Here are calculated values for 8 crystals of space group P-3m1, covering mean nearest-neighbour distance and density, obtained with SevenNet-0 using SevenNet 0.13.0.

| crystal | mean nearest-neighbour distance (Å) | density (g/cm³) |
|---|---|---|
| Li2CoNiO4 | 1.9855 | 4.62 |
| HfAl4C4 | 2.0454 | 5.22 |
| Zr2NbN3 | 2.2691 | 7.38 |
| Hf3CN2 | 2.2720 | 13.30 |
| Sc3C2F | 2.2827 | 3.77 |
| CoNiAs2 | 2.4203 | 7.88 |
| BaMg2P2 | 2.7555 | 3.20 |
| Ba2TiNbSe6 | 2.7900 | 5.52 |

In this table the density and the mean nearest-neighbour distance show no clear relation to each other. The mean nearest-neighbour distance is largest for Ba2TiNbSe6, at 2.7900 Å, and smallest for Li2CoNiO4, at 1.9855 Å.